Computed Poisson's ratio, bulk modulus, transverse speed of sound and mean nearest-neighbour distance of crystals of three elements

For 17 crystals of three elements, the table gives Poisson's ratio, bulk modulus, transverse speed of sound and mean nearest-neighbour distance. The values come from PBEsol calculations run in the unnamed code.

| crystal | structure | Poisson's ratio | bulk modulus (GPa) | transverse speed of sound (km/s) | mean nearest-neighbour distance (Å) |
|---|---|---|---|---|---|
| RbGaTe2 | P6_3/mmc | 0.3482 | 32 | 1.4 | 3.039 |
| AgAuSn2 | P-3m1 | 0.3748 | 80 | 1.5 | 2.802 |
| AlGa4Sb5 | R3m | 0.2526 | 52 | 2.4 | 2.648 |
| AlGaAu | R-3m | 0.3694 | 104 | 1.8 | 2.603 |
| NaInS2 | I-42d | 0.3600 | 29 | 1.7 | 2.538 |
| Ga2SbP | I-42d | 0.2441 | 66 | 2.8 | 2.438 |
| Mg2Sc6N | Fm-3m | 0.2361 | 65 | 3.7 | 2.418 |
| Fe2SiGe3 | I4mm | 0.2443 | 151 | 3.6 | 2.396 |
| TaNbC2 | P-3m1 | 0.2646 | 302 | 4.0 | 2.258 |
| HfNbC2 | P4/nmm | 0.2033 | 282 | 4.4 | 2.232 |
| Sc5InN6 | C2/m | 0.2157 | 207 | 5.3 | 2.214 |
| Ta2WN3 | P-6m2 | 0.2642 | 376 | 3.7 | 2.197 |
| GaIn2N3 | P3m1 | 0.3130 | 147 | 3.1 | 2.045 |
| ZrGe3O8 | Cmmm | 0.2775 | 219 | 4.4 | 1.917 |
| Al2SnO5 | Cmcm | 0.3001 | 176 | 4.1 | 1.885 |
| TaGaO4 | I4_1/amd | 0.3490 | 249 | 3.3 | 1.844 |
| Si2GeN4 | P2_1/m | 0.3008 | 223 | 5.1 | 1.748 |

At the top of the range in bulk modulus stands Ta2WN3 with 376 GPa. At the bottom stands NaInS2 with 29 GPa. Crystals with a higher bulk modulus mostly have a smaller mean nearest-neighbour distance.

TaNbC2 and Al2SnO5 go against this: TaNbC2 has the higher bulk modulus of the two (302 GPa against 176 GPa), yet its mean nearest-neighbour distance is larger, 2.258 Å against 1.885 Å. The mean bulk modulus is 309 GPa among the 3 crystals that contain tantalum and 131 GPa among the others.